Using GPAW 26.7.0 with PBE+U, the density of states near the Fermi level and maximum atomic spin moment were calculated for 9 crystals that contain copper, and the results are gathered in the table. The crystal structures had been relaxed beforehand with PBEsol.

| crystal | structure | DOS within 0.2 eV of the Fermi level (states/eV per atom) | max. spin moment of an atom (μB) |
|---|---|---|---|
| Sr2CuSbO6 | Fm-3m | 0.3 | 0.00 |
| ZnCu2PbO4 | P-3m1 | 0.9 | 0.00 |
| BeCu3O4 | P3m1 | 0.7 | 0.00 |
| TlCuF4 | R-3m | 0.6 | 0.57 |
| CuWPb2O6 | Fm-3m | 0.2 | 0.66 |
| VCuSeO | Pmm2 | 0.0 | 1.92 |
| VCuSeS | Pmm2 | 0.1 | 1.98 |
| VCuTeO | P4/nmm | 0.3 | 2.01 |
| VCuTeSe | Pmm2 | 0.1 | 2.08 |

At one end of the range sits ZnCu2PbO4, with a density of states near the Fermi level of 0.9 states/eV per atom. At the other end is VCuSeO, with 0.0 states/eV per atom. In this set the density of states near the Fermi level and the maximum atomic spin moment pull in opposite directions: where the density of states near the Fermi level is higher, the maximum atomic spin moment is mostly smaller. Not every crystal follows this pattern. Compare VCuTeO and VCuSeO, whose density of states near the Fermi level values are 0.3 states/eV per atom and 0.0 states/eV per atom, respectively. Although the density of states near the Fermi level of VCuTeO is higher, its maximum atomic spin moment (2.01 μB) is larger than that of VCuSeO (1.92 μB). The mean density of states near the Fermi level is 0.1 states/eV per atom among the 3 crystals that contain selenium and 0.5 states/eV per atom among the rest.